**The density and lattice parameter a of crystals of space group Pnma that contain indium**

We calculated the density and lattice parameter a of 10 crystals of space group Pnma that contain indium. The method was PBEsol, and the program was GPAW 26.7.0. The results fill the table below.

| crystal | density (g/cm³) | a (Å) |
|---|---|---|
| InSe | 6.343 | 9.600 |
| ZrIn | 7.639 | 7.609 |
| HfIn | 11.143 | 7.537 |
| Ca2In | 3.499 | 7.097 |
| SrGaIn | 5.839 | 7.880 |
| AlInTe2 | 5.483 | 8.167 |
| SrInSn | 6.040 | 7.781 |
| SrInPb | 7.342 | 7.869 |
| SrInGe | 5.818 | 7.500 |
| ZnIn2O4 | 6.651 | 10.403 |

At the top for lattice parameter a stands ZnIn2O4, with 10.403 Å. At the bottom stands Ca2In, with 7.097 Å. The lattice parameter a and the density show no clear link in this table. HfIn and SrInGe nearly match in lattice parameter a (7.537 Å and 7.500 Å). Their density values, 11.143 g/cm³ and 5.818 g/cm³, are far apart. The lattice parameter a climbs steadily in the series SrInGe 7.500 Å, SrInSn 7.781 Å, SrInPb 7.869 Å. Each step replaces one element with the next one down the same group.